**Gap between filled and empty levels and maximum atomic spin moment of point defects in crystals that contain oxygen**

Using the unnamed code with HSEsol, gap between filled and empty levels and maximum atomic spin moment were calculated for 10 point defects in crystals that contain oxygen. The table gives the results. All calculations start from structures relaxed with PBE.

| crystal | crystal structure | defect | gap between filled and empty levels (eV) | max. spin moment of an atom (μB) |
|---|---|---|---|---|
| LaInCu2O4 | C2/m | 12.5% N, +2% biaxial strain in the (001) plane | 1.5 | 0.42 |
| SrFe2P4O14 | P-1 | Ge-doped, cell of 42 atoms | 0.1 | 4.09 |
| MgNiO2 | C2/m | Ni vacancy (site 2 of 2), cell of 23 atoms | 0.7 | 1.69 |
| ScInO3 | R32 | Sc vacancy, cell of 39 atoms | 1.0 | 0.65 |
| ScAgO2 | P6_3/mmc | Sc vacancy, cell of 31 atoms | 0.0 | 0.41 |
| Sc2GaInO6 | Cm | N-doped, cell of 30 atoms | 2.6 | 0.62 |
| HfGeO4 | Cmmm | Ge vacancy, cell of 47 atoms | 0.6 | 0.67 |
| HfZnFe2O6 | R3 | Zn vacancy, cell of 39 atoms | 1.7 | 3.98 |
| LuScTa2O8 | C2 | Ta vacancy (site 2 of 2), cell of 23 atoms | 0.3 | 1.15 |
| SrMn2O4 | I4_1/a | O vacancy (site 2 of 2), cell of 27 atoms | 2.0 | 3.62 |

No clear relation between gap between filled and empty levels and maximum atomic spin moment shows up in this table. Between the Sc vacancy in ScAgO2 (0.0 eV) and N-doped Sc2GaInO6 (2.6 eV) lies the whole spread of gap between filled and empty levels in this table. Splitting the table, the 3 crystals that contain indium give a mean gap between filled and empty levels of 1.7 eV, and the remaining ones 0.8 eV.